# Calculated minimum optical phonon frequencies of crystals with the half-Heusler structure

Below are calculated values of minimum optical phonon frequencies for 7 crystals with the half-Heusler structure. The calculations used WC in GPAW. The mean atomic mass is given for reference. It follows from the formula alone.

| crystal | mean atomic mass (u) | min. optical phonon at Γ (cm⁻¹) |
|---|---|---|
| HfInAu | 163.4 | 140 |
| TaPtSi | 134.7 | 171 |
| TiInAu | 119.9 | 168 |
| YNiBi | 118.9 | 152 |
| TaNiSi | 89.2 | 238 |
| ScPdP | 60.8 | 229 |
| ZrCoP | 60.4 | 267 |

The minimum optical phonon frequency ranges from 140 cm⁻¹ for HfInAu to 267 cm⁻¹ for ZrCoP. In this table, the mean atomic mass tends to be lower where the minimum optical phonon frequency is higher. TaPtSi and YNiBi do not fit the tendency. The minimum optical phonon frequency is 171 cm⁻¹ for TaPtSi and 152 cm⁻¹ for YNiBi. The mean atomic mass is 134.7 u for TaPtSi and 118.9 u for YNiBi, so the mean atomic mass of TaPtSi is higher.